The following table holds calculated surface energy and mean nearest-neighbour distance for 7 films that contain nickel. The calculations used MACE-MPA-0 and were run in MACE 0.3.16.

```
crystal,crystal structure,film,surface energy (J/m²),mean nearest-neighbour distance (Å)
NiS(10-10),NiAs type,9.0 Å,0.539,2.35
NiPtSi2(110),P4mm,6.9 Å,0.901,2.37
Ni3Sn4(110),C2/m,7.7 Å,0.994,2.58
ZnFeNi2(110),Pmmm,6.1 Å,1.575,2.47
TiNiGe(010),Pnma,7.4 Å,2.049,2.41
FeNi(101),P4/mmm,6.2 Å,2.131,2.49
FeNiB2(100),Pmn2_1,7.7 Å,2.502,1.92
```

No tendency connects the mean nearest-neighbour distance with the surface energy among these crystals. A mean surface energy of 2.069 J/m² is found for the 3 crystals that contain iron, compared with 1.121 J/m² for the rest.